The table lists the defect formation energy and outward shift of the neighbours of 9 point defects in crystals that contain tellurium. All values were calculated with PBE in VASP.

```
crystal      crystal structure                                                              defect  defect formation energy (eV)  mean outward shift of neighbours (Å)
Cd3TeSeS                  P3m1                          Te vacancy (site 2 of 2), cell of 35 atoms                          1.97                                  -0.4
ZnCd3Te2Se2               Cmm2                          Cd vacancy (site 1 of 2), cell of 31 atoms                          2.69                                  -0.2
BiSbTe3                      –  Bi-on-Te antisite (next to 2 Bi and 1 Sb), sheet, cell of 20 atoms                          1.10                                  -0.1
TeSe5                       P1                                 Se-on-Te antisite, cell of 30 atoms                          0.04                                  -0.1
Pb3Te2Se                 P-3m1                                 Pb-on-Te antisite, cell of 24 atoms                          2.40                                   0.0
RbFeTe2                   C2/c                                        Rb vacancy, cell of 31 atoms                          2.25                                   0.0
CrSiTe3                      –                          Si-on-Cr antisite, sheet, cell of 30 atoms                          0.95                                   0.1
In2BiSbTe6                   –  In-on-Te antisite (next to 2 Bi and 1 In), sheet, cell of 20 atoms                          1.14                                   0.1
PtTeSe                    P3m1                                 Se-on-Pt antisite, cell of 27 atoms                          1.55                                   0.2
```

No clear tendency links the outward shift of the neighbours to the defect formation energy here. The outward shift of the neighbours ranges from -0.4 Å for the Te vacancy in Cd3TeSeS to 0.2 Å for the Se-on-Pt antisite in PtTeSe.

Each defect is neutral. Its energy counts exchanged atoms against the pure elements.